### Crystals that contain germanium: densities of states near the Fermi level

For 13 crystals that contain germanium the table gives densities of states near the Fermi level. The numbers were calculated with SCAN, run in VASP. The atoms sit where a prior PBE relaxation put them. Mean atomic mass is read off the composition, so it is not a result of the runs.

| crystal | structure | mean atomic mass (u) | DOS within 0.2 eV of the Fermi level (states/eV per atom) |
|---|---|---|---|
| Ca2Hg3Ge | R-3m | 126 | 0.41 |
| Zn3Pt4Ge3 | P2/m | 119 | 0.26 |
| Pd2Pt2Si3Ge | Pm | 95 | 0.25 |
| PdGe | Pnma | 90 | 0.24 |
| Ta3GeS4O | P-6m2 | 84 | 0.32 |
| Cu3GeTe | Pmmm | 78 | 0.55 |
| NiRuGe4 | R-3m | 75 | 0.48 |
| Pd4Si3Ge | R3 | 73 | 0.28 |
| Zr4Si3Ge | P2/m | 65 | 0.38 |
| Co7SiGe | P3m1 | 57 | 0.67 |
| HfSi3Ge2C2 | P3m1 | 54 | 0.26 |
| In2CdGeO6 | P-6m2 | 51 | 0.08 |
| Si5Ge2C3 | P3m1 | 32 | 0.20 |

In this table, mean atomic mass and density of states near the Fermi level show no clear relation.